### Change in volume per atom, distance to the site's neighbours and maximum atomic spin moment for a set of point defects in crystals that contain phosphorus

For 6 point defects in crystals that contain phosphorus, the change in volume per atom, distance to the site's neighbours and maximum atomic spin moment were computed with PBE, using VASP 6.6.1. The results are given in the table.

| crystal | crystal structure | defect | change in volume (%) | mean distance to neighbours (Å) | max. spin moment of an atom (μB) |
|---|---|---|---|---|---|
| SnP2O7 | P-1 | As-doped, cell of 40 atoms | 2.611 | 2.2802 | 0.4 |
| RuAsP | Pmn2_1 | Co-doped, cell of 24 atoms | −1.004 | 2.3710 | 0.6 |
| Mn2P | P-62m | 16.7% Se | 2.908 | 2.5175 | 2.8 |
| Mg3P2 | Ia-3 | Ge-doped, cell of 40 atoms | 1.040 | 2.6827 | 0.2 |
| Ca3PCl3 | Pm-3m | C-doped, cell of 28 atoms | −3.045 | 2.6862 | 0.3 |
| Na3P | P6_3/mmc | Sn-doped, cell of 24 atoms | 5.755 | 3.2177 | 0.2 |

Sn-doped Na3P has the largest distance to the site's neighbours in the table (3.2177 Å), and As-doped SnP2O7 the smallest (2.2802 Å). The distance to the site's neighbours and the maximum atomic spin moment tend to move in opposite directions here: a larger distance to the site's neighbours usually comes with a smaller maximum atomic spin moment. The trend does not hold for Mn2P with 16.7% Se and As-doped SnP2O7. The distance to the site's neighbours is 2.5175 Å for Mn2P with 16.7% Se and 2.2802 Å for As-doped SnP2O7, while the maximum atomic spin moment is 2.8 μB and 0.4 μB respectively, so the maximum atomic spin moment of Mn2P with 16.7% Se is larger.